**Calculated maximum shift of a host atom and outward shift of the neighbours for point defects in crystals that contain gallium**

For 11 point defects in crystals that contain gallium, the table gives the maximum shift of a host atom and outward shift of the neighbours as calculated with PBE in GPAW 26.7.0.

| crystal | crystal structure | defect | max. shift of a host atom (Å) | mean outward shift of neighbours (Å) |
|---|---|---|---|---|
| GaInBiAs | R3m | Bi vacancy, cell of 27 atoms | 0.6 | -0.31 |
| SrLi3GaTe4 | P-43m | Te vacancy, cell of 35 atoms | 1.2 | 0.45 |
| AlGa5As6 | P3m1 | Ga vacancy (site 2 of 5), cell of 35 atoms | 0.3 | -0.25 |
| Hf5Ga3 | P6_3/mcm | Hf-on-Ga antisite, cell of 32 atoms | 0.2 | 0.02 |
| Al2Ga3As5 | Imm2 | As vacancy (site 1 of 3), cell of 29 atoms | 0.5 | -0.22 |
| Ga2Cu2Se3S | C2 | Se vacancy (site 1 of 2), cell of 31 atoms | 0.6 | 0.05 |
| Ga3Sb2As | P3m1 | Sb vacancy (site 1 of 2), cell of 23 atoms | 0.8 | -0.18 |
| AlGa2SbAs2 | Imm2 | Sb vacancy, cell of 29 atoms | 0.6 | -0.46 |
| TaNbGa6 | C2/m | Ga vacancy (next to 8 Ga, 2 Nb and 2 Ta), cell of 23 atoms | 0.1 | -0.06 |
| Na2LiGaAs2 | Cmce | Li-on-Na antisite (site 2 of 2), cell of 24 atoms | 0.1 | -0.02 |
| YGa2 | P6/mmm | Ga-on-Y antisite, cell of 24 atoms | 0.2 | 0.07 |

Knowing the outward shift of the neighbours of a crystal in this table tells us little about its maximum shift of a host atom.